## Computed distance to the site's neighbours, maximum atomic spin moment and change in volume per atom for point defects in crystals that contain cadmium

The table lists the distance to the site's neighbours, maximum atomic spin moment and change in volume per atom of 10 point defects in crystals that contain cadmium, calculated with PBEsol in VASP.

```
crystal	crystal structure	defect	mean distance to neighbours (Å)	max. spin moment of an atom (μB)	change in volume (%)
MgCdSn2O6	R3	25% Al	1.957	0.109	-4.17
MgZn2Cd3O6	P3m1	16.7% Cu	2.006	0.602	-0.25
CdSi2SnO7	C2	Bi-doped, cell of 33 atoms	2.105	0.208	4.66
ZnCdO2	P3m1	Ag-doped, cell of 36 atoms	2.189	0.278	-0.66
CdO	wurtzite	5.56% Ag, −1% biaxial strain in the (0001) plane	2.207	0.311	-0.08
MgZnCd2S4	P3m1	Fe-doped, cell of 32 atoms	2.350	3.273	-0.26
CdCu2SiSe4	I-4	25% Mn	2.445	3.755	2.42
Cr2CdSe4	spinel	Au-doped, cell of 28 atoms	2.536	2.919	-1.48
MnCdS2	R3m	25% In	2.575	4.131	1.69
Mn2CdSi	P4/mmm	25% In	2.686	2.353	5.22
```

Mn2CdSi with 25% In and MgCdSn2O6 with 25% Al mark the two ends of the distance to the site's neighbours range, at 2.686 Å and 1.957 Å respectively. A larger maximum atomic spin moment is, for most entries, accompanied by a larger distance to the site's neighbours. Compared with Mn2CdSi with 25% In, CdCu2SiSe4 with 25% Mn combines a larger maximum atomic spin moment (3.755 μB versus 2.353 μB) with a smaller distance to the site's neighbours (2.445 Å versus 2.686 Å), contrary to the tendency stated above.